## Results for crystals that contain iodine: band gap, volume per atom and density

The table lists band gap, volume per atom and density for 8 crystals that contain iodine, calculated with PBEsol in VASP 6.6.1. Only the mean atomic mass is not a calculated quantity, as it is set by the formula.

| crystal | mean atomic mass (u) | band gap (eV) | volume per atom (Å³) | density (g/cm³) |
|---|---|---|---|---|
| H2CI2 (Fmm2) | 53.57 | 2.7 | 21.5 | 4.13 |
| NaI (P6_3/mmc) | 74.95 | 3.5 | 40.4 | 3.08 |
| NaI (P1) | 74.95 | 3.3 | 33.7 | 3.69 |
| MgI (wurtzite) | 75.60 | 0.0 | 33.9 | 3.71 |
| PbI2 (CdI2 type) | 153.67 | 2.1 | 41.8 | 6.11 |
| ZrPbI6 (C2) | 132.48 | 1.2 | 42.8 | 5.13 |
| AgI2 (P-4m2) | 120.56 | 0.0 | 34.0 | 5.89 |
| NaI (NiAs type) | 74.95 | 3.5 | 33.0 | 3.77 |

The highest density belongs to PbI2 (6.11 g/cm³), the lowest to NaI (P6_3/mmc) (3.08 g/cm³). A higher mean atomic mass mostly goes with a higher density. One case against the tendency is NaI (P6_3/mmc) versus H2CI2: mean atomic mass 74.95 u against 53.57 u, but density 3.08 g/cm³ against 4.13 g/cm³, so the density of NaI (P6_3/mmc) is lower. The volume per atom explains why NaI (P6_3/mmc) is less dense than H2CI2 despite its heavier atoms: 40.4 Å³ for NaI (P6_3/mmc) against 21.5 Å³ for H2CI2. Averaged over the 3 crystals that contain sodium, the density is 3.51 g/cm³. For the rest it is 4.99 g/cm³.